Calculated mean nearest-neighbour distance, density of states near the Fermi level, surface energy and work function of films that contain tantalum

This table contains 7 films that contain tantalum and their mean nearest-neighbour distance, density of states near the Fermi level, surface energy and work function, each calculated with r2SCAN+rVV10 in the unnamed plane-wave code.

| crystal | crystal structure | film | mean nearest-neighbour distance (Å) | DOS within 0.2 eV of the Fermi level (states/eV per atom) | surface energy (J/m²) | work function (eV) |
|---|---|---|---|---|---|---|
| Ta3WMo2(110) | P4/mmm | 9.0 Å | 2.7273 | 0.79 | 3.3 | 4.83 |
| Ta2Ni3(110) | P4/nmm | 4.4 Å | 2.4087 | 0.66 | 2.6 | 4.69 |
| Ta2BP(11-20) | R-3m | 10.0 Å | 2.2841 | 0.31 | 2.8 | 4.51 |
| TaWMo(100) | I4mm | 9.5 Å | 2.6583 | 0.87 | 4.2 | 4.32 |
| Hf2TaSi2(100) | P4/mbm | 10.2 Å | 2.5737 | 0.66 | 3.1 | 4.07 |
| TaWC(11-20) | P3m1 | 4.6 Å | 2.0790 | 0.73 | 3.9 | 3.85 |
| Zr2TaSiC4(11-20) | P3m1 | 8.5 Å | 2.0042 | 0.26 | 1.8 | 3.25 |

The surface energy and the density of states near the Fermi level generally rise together across the table. The tendency does not hold for Ta2BP(11-20) and Ta2Ni3(110). The surface energy of Ta2BP(11-20) is higher, 2.8 J/m² against 2.6 J/m², but its density of states near the Fermi level, 0.31 states/eV per atom, is lower than that of Ta2Ni3(110), 0.66 states/eV per atom. The 3 crystals that contain tungsten have a mean density of states near the Fermi level of 0.80 states/eV per atom, the others one of 0.47 states/eV per atom. Of the crystals listed, TaWMo(100) has the highest density of states near the Fermi level (0.87 states/eV per atom) and Zr2TaSiC4(11-20) the lowest density of states near the Fermi level (0.26 states/eV per atom).